## A table of maximum gap near the Fermi level and maximum atomic spin moment for point defects in crystals that contain fluorine

Using SIESTA with PBE, I calculated the maximum gap near the Fermi level and maximum atomic spin moment of 9 point defects in crystals that contain fluorine, and these are the values. The geometries used here had been relaxed with r2SCAN in advance.

| crystal | crystal structure | defect | max. gap near the Fermi level (eV) | max. spin moment of an atom (μB) |
|---|---|---|---|---|
| LiF | rock salt | F vacancy, cell of 53 atoms | 5.84 | 0.1 |
| RbNaF2 | R-3m | F vacancy, cell of 27 atoms | 4.70 | 0.1 |
| Cs3AlF6 | Fm-3m | Al vacancy, cell of 39 atoms | 5.88 | 0.4 |
| Cs2YAgF6 | Fm-3m | Cd-doped, cell of 40 atoms | 2.35 | 0.5 |
| LaLuF6 | P2/m | Hf-doped, cell of 32 atoms | 6.36 | 0.7 |
| Rb2NaYF6 | Fm-3m | Zr-doped, cell of 40 atoms | 6.73 | 0.7 |
| Cs2NaYF6 | Fm-3m | Zr-doped, cell of 40 atoms | 6.82 | 0.8 |
| CaClF | P6_3/mmc | Sc-doped, cell of 24 atoms | 4.95 | 0.8 |
| BaSr3F8 | Pm-3m | H interstitial, cell of 25 atoms | 3.43 | 0.8 |

Of all entries, Zr-doped Cs2NaYF6 shows the largest maximum gap near the Fermi level, at 6.82 eV, while the smallest maximum gap near the Fermi level belongs to Cd-doped Cs2YAgF6, at 2.35 eV. The maximum gap near the Fermi level and the maximum atomic spin moment do not appear to be related in any clear way here. The F vacancy in LiF and the Al vacancy in Cs3AlF6 are almost equal in maximum gap near the Fermi level, at 5.84 eV and 5.88 eV. Their maximum atomic spin moments, 0.1 μB and 0.4 μB, are clearly apart.